Computed surface energy and mean nearest-neighbour distance of selected films with (100) faces

The following surface energy and mean nearest-neighbour distance of 18 films with (100) faces come from calculations I ran in UPET with PET-OMAD-S.

```
crystal        crystal structure    film  surface energy (J/m²)  mean nearest-neighbour distance (Å)
K5Ca2Bi3(100)             I4/mmm   5.7 Å                   0.25                                 3.37
GePbSeS(100)              Pmn2_1   8.0 Å                   0.29                                 2.58
Cd4HgS5(100)               I-4m2   8.4 Å                   0.37                                 2.47
TeSe(100)                     C2  16.7 Å                   0.50                                 2.66
Al3BiAs2(100)              I-4m2   6.2 Å                   0.62                                 2.51
BaGaCuP2(100)              I-4m2   4.0 Å                   0.69                                 2.46
Ga2In3P5(100)              I-4m2   6.0 Å                   0.79                                 2.44
SrPd2Ge2(100)             I4/mmm   8.7 Å                   0.91                                 2.60
ZrO2(100)               P4_2/nmc   3.6 Å                   0.95                                 1.98
CaBe2Ge2(100)             P4/nmm   6.0 Å                   0.98                                 2.45
VIrO4(100)                  Cmmm  12.6 Å                   1.15                                 1.89
AuPd(100)                 P4/nmm   5.7 Å                   1.49                                 2.69
MoP2(100)                   C2/m   3.7 Å                   1.62                                 2.41
Ti2InNi2(100)           P4_2/mnm   3.4 Å                   2.02                                 2.45
PdIr2(100)                I4/mmm   5.5 Å                   2.81                                 2.61
TaMo(100)                   Cmmm   9.7 Å                   3.35                                 2.68
VW(100)                     Cmmm   9.3 Å                   3.60                                 2.56
TaW2(100)                   Fmmm   4.8 Å                   3.75                                 2.63
```

The surface energy and the mean nearest-neighbour distance do not follow each other in any clear way here. The mean nearest-neighbour distance is largest for K5Ca2Bi3(100) and smallest for VIrO4(100).